Calculated effective hole mass and effective electron mass of crystals of space group Pm

We calculated the effective hole mass and effective electron mass of 8 crystals of space group Pm with optB86b-vdW, using VASP, and collect the results in the table below. The structures entering the calculations were taken from an earlier relaxation with PBEsol. The mean atomic mass is included for reference and is fixed by the formula, independent of the calculations.

| crystal | hole mass (mₑ) | mean atomic mass (u) | electron mass (mₑ) |
|---|---|---|---|
| LaYScBiO6 | 2.39 | 58 | 1.023 |
| LaScAlBiO6 | 2.46 | 52 | 1.011 |
| Sc3BN4 | 0.94 | 25 | 0.892 |
| HfSi2GeO8 | 1.65 | 36 | 0.602 |
| Na6Mn2AsPC2O14 | 3.26 | 23 | 0.573 |
| Zr2TiPb3O9 | 0.57 | 66 | 0.341 |
| In4SeS3 | 0.33 | 79 | 0.223 |
| In4Se3S | 0.28 | 91 | 0.177 |

The effective hole mass ranges from 0.28 mₑ for In4Se3S to 3.26 mₑ for Na6Mn2AsPC2O14. The mean atomic mass and the effective hole mass are inversely correlated: where the mean atomic mass is higher, the effective hole mass is usually smaller. For LaYScBiO6 and Sc3BN4 the trend is reversed: LaYScBiO6 has the higher mean atomic mass of the two (58 u against 25 u), while its effective hole mass is larger (2.39 mₑ against 0.94 mₑ). The mean effective hole mass is 2.07 mₑ among the 5 crystals that contain oxygen and 0.52 mₑ among the remaining ones.